### Elastic constant C13 and density across a set of crystals that contain aluminium

For 10 crystals that contain aluminium I calculated the elastic constant C13 and density with rigid-ion Morse, using LAMMPS. The results are in the table.

| crystal | structure | C13 (GPa) | density (g/cm³) |
|---|---|---|---|
| AlCuO2 | R-3m | 52.41 | 5.169 |
| LiAlSn2O6 | R3 | 94.92 | 5.779 |
| Mg4ScAlO7 | P6_3/mmc | 101.32 | 3.163 |
| ZnAl2SnO6 | P-6m2 | 104.44 | 5.177 |
| Mg2ScAl3O8 | R-3m | 122.02 | 3.554 |
| LiAlO2 | P4_12_12 | 124.81 | 2.731 |
| BaAl2SnO6 | P4/mmm | 134.09 | 6.272 |
| CaTiAl2O6 | P4/mmm | 134.85 | 3.953 |
| SrAl2SnO6 | P4/mmm | 137.71 | 5.710 |
| CaZrAl2O6 | P4/mmm | 146.58 | 4.756 |

- The elastic constant C13 ranged from 52.41 GPa for AlCuO2 up to 146.58 GPa for CaZrAl2O6.
- Plotting the elastic constant C13 against the density for these crystals gave no clear pattern.
- With almost equal density, 5.779 g/cm³ for LiAlSn2O6 and 5.710 g/cm³ for SrAl2SnO6, the two still differed clearly in elastic constant C13, 94.92 GPa against 137.71 GPa.

Calculations of this kind did not show whether all of these crystals can be made, and some of them exist only on paper.